## Volume per atom and net spin moment per atom calculated for crystals of space group P3m1 that contain ruthenium

Using VASP, the volume per atom and net spin moment per atom of the 12 crystals of space group P3m1 that contain ruthenium collected in this table were computed with PBEsol.

```
crystal       volume per atom (Å³)  net moment per atom (μB)
CrRu2WN4                      9.63                       0.2
TaCrRu2N4                     9.78                       0.2
Co8NiRu                      10.73                       1.3
Co6Ni5Ru3                    11.16                       0.7
Co2NiRu                      11.24                       0.8
Co6Cu5Ru3                    11.51                       0.5
Co5Ru3                       11.61                       0.8
MnCoRu2                      11.89                       0.1
Co5Ru2Si2Ge2                 12.33                       0.2
Co3Ru2W                      12.38                       0.5
Sr3ZrTiRuO9                  12.56                       0.1
Mn3PtRu2Sb3                  18.27                       1.0
```

Within this set, the volume per atom does not follow the net spin moment per atom in any obvious way.

Some of these crystals exist only on paper, and calculations of this kind cannot show whether all of them can be made.